Table of volume per atom and density: crystals of two elements

Below are 12 crystals of two elements. Their volume per atom and density come from LDA calculations run in CP2K. The mean atomic mass needs no calculation of the crystal. It is fixed by the chemical formula.

```
crystal  structure  volume per atom (Å³)  mean atomic mass (u)  density (g/cm³)
CuCl2       P4/mmm                  23.4                    45              3.2
TiSi          Cmmm                  13.8                    38              4.6
TiSi          Amm2                  13.8                    38              4.6
SnS           Cmcm                  22.5                    75              5.6
CdSe      wurtzite                  28.1                    96              5.7
CuTe          Pmmn                  21.3                    96              7.4
PbF2      fluorite                  17.4                    82              7.8
NbAs        I4_1md                  17.4                    84              8.0
PbO         P4/nmm                  19.1                   112              9.7
NbRu          Cmmm                  15.2                    97             10.6
AgAu        P4/mmm                  16.5                   152             15.3
TaRu        P4/mmm                  15.3                   141             15.3
```

The mean atomic mass and the density tend to go together. A higher mean atomic mass usually comes with a higher density. CdSe and PbF2 go the other way. Although the mean atomic mass of CdSe is higher (96 u versus 82 u), its density of 5.7 g/cm³ is lower than the 7.8 g/cm³ found for PbF2. CdSe has the heavier atoms but still the lower density. This follows from the larger volume per atom in CdSe: 28.1 Å³, against 17.4 Å³ in PbF2. Density is mean atomic mass over volume per atom, and the volume difference outweighs the mass difference. CdSe and NbRu have nearly the same mean atomic mass, 96 u and 97 u, yet their densities clearly differ: 5.7 g/cm³ and 10.6 g/cm³.

LDA usually gives volumes slightly smaller than measured, and so densities slightly too high.